**Calculated density, longitudinal speed of sound and transverse speed of sound of crystals of space group Pmc2_1**

Below are the density, longitudinal speed of sound and transverse speed of sound of 6 crystals of space group Pmc2_1. All values were calculated with PET-OMAD-S in UPET.

| crystal | density (g/cm³) | longitudinal speed of sound (km/s) | transverse speed of sound (km/s) |
|---|---|---|---|
| Nb3BC | 8.36 | 7.33 | 4.3 |
| InAlN2 | 5.52 | 6.90 | 3.7 |
| TiPdSi2 | 6.04 | 5.85 | 2.8 |
| PdRuGe2 | 9.74 | 5.22 | 2.8 |
| ZrPtSi2 | 8.76 | 5.07 | 2.6 |
| WSnO5 | 5.74 | 3.49 | 2.3 |

Of all entries, the longitudinal speed of sound was highest for Nb3BC (7.33 km/s) and lowest for WSnO5 (3.49 km/s). Where the longitudinal speed of sound was higher, the transverse speed of sound was usually higher too.